The table lists band gap, formation energy and volume per atom for 8 crystals of space group P-43m, calculated with PBE in VASP 6.6.1.

\begin{tabular}{lrrr}
\hline
crystal & band gap (eV) & formation energy (eV/atom) & volume per atom (Å³) \\
\hline
CaZn3O4 & 1.45 & -1.7548 & 13.6 \\
MgCd3S4 & 1.57 & -0.8287 & 25.3 \\
In3BP4 & 0.47 & -0.0690 & 21.9 \\
Sn3C5 & 0.00 & 1.1560 & 13.2 \\
Zn3Cd3P4 & 0.00 & 0.0799 & 21.4 \\
Cd3HgTe4 & 0.18 & -0.3818 & 36.4 \\
Al3BP4 & 1.04 & -0.4183 & 18.3 \\
Ga3BP4 & 1.11 & -0.2841 & 18.3 \\
\hline
\end{tabular}

Volume per atom ranges from 13.2 Å³ for Sn3C5 to 36.4 Å³ for Cd3HgTe4. In this table, formation energy does not follow volume per atom in any clear way. Of the crystals listed, 3 contain cadmium. Their mean volume per atom is 27.7 Å³, against 17.1 Å³ for the others.